Results for crystals of space group I-42m that contain selenium: effective hole mass, mean nearest-neighbour distance, formation energy and minimum direct gap

For 7 crystals of space group I-42m that contain selenium, the effective hole mass, mean nearest-neighbour distance, formation energy and minimum direct gap were calculated in VASP at the r2SCAN level and are listed in the table.

| crystal | hole mass (mₑ) | mean nearest-neighbour distance (Å) | formation energy (eV/atom) | minimum direct gap (eV) |
|---|---|---|---|---|
| TiZnCu2Se4 | 1.57 | 2.4179 | -0.719 | 0.8 |
| Li2HgSiSe4 | 1.36 | 2.3933 | -0.847 | 1.7 |
| MgAl2Se4 | 1.05 | 2.4313 | -1.152 | 2.8 |
| Mg2AlCuSe4 | 0.97 | 2.4482 | -1.101 | 2.0 |
| Li2AgPSe4 | 0.96 | 2.3520 | -0.661 | 2.0 |
| MgGa2Se4 | 0.70 | 2.4507 | -0.919 | 1.7 |
| Cu2AgPSe4 | 0.21 | 2.3469 | -0.198 | 0.5 |

Cu2AgPSe4 has the highest formation energy, at -0.198 eV/atom. MgAl2Se4 has the lowest, at -1.152 eV/atom. The formation energy and the mean nearest-neighbour distance tend to move in opposite directions: where the formation energy is higher, the mean nearest-neighbour distance is usually smaller. An exception appears with MgGa2Se4, whose formation energy of -0.919 eV/atom exceeds that of MgAl2Se4 (-1.152 eV/atom). Its mean nearest-neighbour distance, 2.4507 Å, is nevertheless larger than that of MgAl2Se4, 2.4313 Å. The mean formation energy is -1.057 eV/atom for the 3 crystals that contain magnesium and -0.606 eV/atom for all others.